Calculated with PBE+D4 in CP2K 2026.2, the maximum gap near the Fermi level and maximum atomic spin moment of 7 point defects in crystals that contain oxygen are collected in the table below. The crystal structures had been relaxed with PBEsol before these calculations.

```json
[
  {"crystal": "SiO2", "crystal structure": "C222_1", "defect": "Al-doped, cell of 36 atoms", "max. gap near the Fermi level (eV)": 6.02, "max. spin moment of an atom (μB)": 0.2},
  {"crystal": "Al2O3", "crystal structure": "R-3", "defect": "P-doped, cell of 40 atoms", "max. gap near the Fermi level (eV)": 2.61, "max. spin moment of an atom (μB)": 0.8},
  {"crystal": "MgSiO3", "crystal structure": "C2/m", "defect": "25% Sb", "max. gap near the Fermi level (eV)": 1.26, "max. spin moment of an atom (μB)": 0.9},
  {"crystal": "Al3InO6", "crystal structure": "R3", "defect": "In vacancy, cell of 39 atoms", "max. gap near the Fermi level (eV)": 3.54, "max. spin moment of an atom (μB)": 0.6},
  {"crystal": "RbTlO", "crystal structure": "P4/nmm", "defect": "N-doped, cell of 24 atoms", "max. gap near the Fermi level (eV)": 0.59, "max. spin moment of an atom (μB)": 0.8},
  {"crystal": "LiAsO3", "crystal structure": "R-3", "defect": "N-doped, cell of 40 atoms", "max. gap near the Fermi level (eV)": 1.70, "max. spin moment of an atom (μB)": 0.9},
  {"crystal": "Si2CO6", "crystal structure": "C2", "defect": "12.5% Sb", "max. gap near the Fermi level (eV)": 3.59, "max. spin moment of an atom (μB)": 0.4}
]
```

Where maximum atomic spin moment is larger, maximum gap near the Fermi level is usually smaller. Compare N-doped LiAsO3 with N-doped RbTlO. The maximum atomic spin moment of N-doped LiAsO3 is larger (0.9 μB against 0.8 μB), yet its maximum gap near the Fermi level (1.70 eV) is larger than that of N-doped RbTlO (0.59 eV).